### Calculated values of minimum optical phonon frequency, maximum zone-centre phonon frequency without LO shift, density of states near the Fermi level and formation energy for crystals that contain silicon

Calculated minimum optical phonon frequency, maximum zone-centre phonon frequency without LO shift, density of states near the Fermi level and formation energy of 8 crystals that contain silicon are collected in the table. All values were obtained with r2SCAN in the unnamed plane-wave code.

```
crystal     structure  min. optical phonon at Γ (cm⁻¹)  max. phonon at Γ, no LO shift (cm⁻¹)  DOS within 0.2 eV of the Fermi level (states/eV per atom)  formation energy (eV/atom)
TiSi2            Cmcm                           199.00                                474.79                                                      0.248                     −0.5525
SiGePb           C2/m                            37.18                                411.15                                                      0.090                      0.2229
TiTaSi           P3m1                           106.57                                379.91                                                      0.601                     −0.0549
HfVSiC         P4/mmm                          −264.19                                533.68                                                      0.646                      0.1255
MoSiGe           I4mm                           198.32                                366.10                                                      0.083                     −0.2565
Pt2Si    antifluorite                           161.83                                327.93                                                      0.536                     −0.7564
NaSiSn         P4/nmm                            58.69                                252.51                                                      0.259                      0.1087
Ni3Si      Cu3Au type                           211.86                                338.09                                                      0.548                     −0.4365
```

Where the formation energy is higher, the minimum optical phonon frequency is usually lower. Ni3Si departs from this trend. Its formation energy is higher than that of Pt2Si (−0.4365 eV/atom against −0.7564 eV/atom), yet its minimum optical phonon frequency is higher (211.86 cm⁻¹ against 161.83 cm⁻¹). The formation energy spans from −0.7564 eV/atom for Pt2Si to 0.2229 eV/atom for SiGePb. Negative entries in the table denote imaginary phonon frequencies, which indicate that the structure is not stable in this form.